The following table lists 6 crystals of four elements together with their effective electron mass, mean nearest-neighbour distance and minimum direct gap, values that were obtained from r2SCAN calculations carried out in VASP.

```
crystal           electron mass (mₑ)  mean nearest-neighbour distance (Å)  minimum direct gap (eV)
GaBAsP (Pmm2)                  0.268                                 2.15                      0.7
Sr2HfPbO6 (Amm2)               0.248                                 2.19                      1.8
HfSnPb2O6 (I4mm)               0.324                                 2.14                      3.2
BaCaZr2O6 (Cmmm)               0.538                                 2.21                      3.9
NaHSeO4 (P2_1/c)               0.631                                 1.55                      4.4
ZrHf2GeO8 (Pm)                 0.622                                 1.90                      4.6
```

Of all the crystals listed, BaCaZr2O6 shows the largest mean nearest-neighbour distance (2.21 Å), while the smallest mean nearest-neighbour distance belongs to NaHSeO4 (1.55 Å). The effective electron mass and the mean nearest-neighbour distance tend to run in opposite directions here: a larger effective electron mass usually goes together with a smaller mean nearest-neighbour distance. An exception can be seen in BaCaZr2O6 compared with GaBAsP, since BaCaZr2O6 has a larger effective electron mass (0.538 mₑ as opposed to 0.268 mₑ) but a larger mean nearest-neighbour distance (2.21 Å as opposed to 2.15 Å). A close match in effective electron mass does not guarantee a similar mean nearest-neighbour distance: NaHSeO4 and ZrHf2GeO8, with 0.631 mₑ and 0.622 mₑ, have a mean nearest-neighbour distance of 1.55 Å and 1.90 Å respectively. Calculations of this kind cannot show whether all of these crystals can actually be made, and some of them exist only on paper.